### Computed electronic permittivity and mean nearest-neighbour distance for a set of crystals that contain aluminium

In the table, 8 crystals that contain aluminium are listed together with their electronic permittivity and mean nearest-neighbour distance, obtained from PBEsol calculations performed in VASP 6.6.1.

\begin{tabular}{lrrr}
\hline
crystal & structure & electronic relative permittivity & mean nearest-neighbour distance (Å) \\
\hline
LaAlO3 & P-3m1 & 4.9 & 2.118 \\
ScAlGaInO6 & R3 & 4.4 & 1.965 \\
Al2O3 & P3\_121 & 2.8 & 1.736 \\
Sc2AlInN4 & P2/m & 8.5 & 2.175 \\
SrZrAl2O6 & I-42m & 4.7 & 1.978 \\
Y2AlCu3O6 & C2/m & 5.4 & 1.902 \\
YAl3O6 & R3 & 3.8 & 1.906 \\
Y2AlInN4 & P2/m & 8.3 & 2.250 \\
\hline
\end{tabular}

The electronic permittivities roughly follow the mean nearest-neighbour distances, with the higher electronic permittivities found mostly among the crystals of larger mean nearest-neighbour distance. Compare ScAlGaInO6 and Y2AlCu3O6: the mean nearest-neighbour distance is larger for ScAlGaInO6 (1.965 Å against 1.902 Å), whereas the electronic permittivity of ScAlGaInO6 is lower (4.4 against 5.4). This does not follow the tendency.

The mean electronic permittivity is 7.1 among the 3 crystals that contain indium and 4.3 among those that do not. Of the crystals listed, Sc2AlInN4 has the highest electronic permittivity, 8.5, and Al2O3 has the lowest electronic permittivity, 2.8.